# Calculated Poisson's ratio, elastic constant C11 and bulk modulus of crystals of three elements

The Poisson's ratio, elastic constant C11 and bulk modulus of 10 crystals of three elements were computed at the PET-OMat-S level with UPET 0.3.1. The table below gives the results.

```
crystal                Poisson's ratio  C11 (GPa)  bulk modulus (GPa)
Ti2RhRu (P4/mmm)                0.3526     277.46              190.43
AlNiCu2 (P4/mmm)                0.3212     191.58              151.00
BaPd2Bi2 (P4/mmm)               0.3535      81.61               48.10
HfMoN2 (P-3m1)                  0.2616     411.17              273.59
TaNbC (P-3m1)                   0.3072     400.20              220.35
HgSn2Se3 (P-3m1)                0.4208      51.65               35.63
AlInAs2 (P4/mmm)                0.3169     106.52               70.03
Nb5CN4 (I4/m)                   0.3182     490.29              283.92
Li5MgP (P4/mmm)                 0.2779      54.91               22.86
TaCoSn (half-Heusler)           0.2949     302.59              166.18
```

Where the bulk modulus was higher, the elastic constant C11 was usually higher too. Ti2RhRu (bulk modulus 190.43 GPa, elastic constant C11 277.46 GPa) and TaCoSn (bulk modulus 166.18 GPa, elastic constant C11 302.59 GPa) did not fit: the crystal with the higher bulk modulus had the lower elastic constant C11. Across the table, the elastic constant C11 ranged from 51.65 GPa for HgSn2Se3 to 490.29 GPa for Nb5CN4.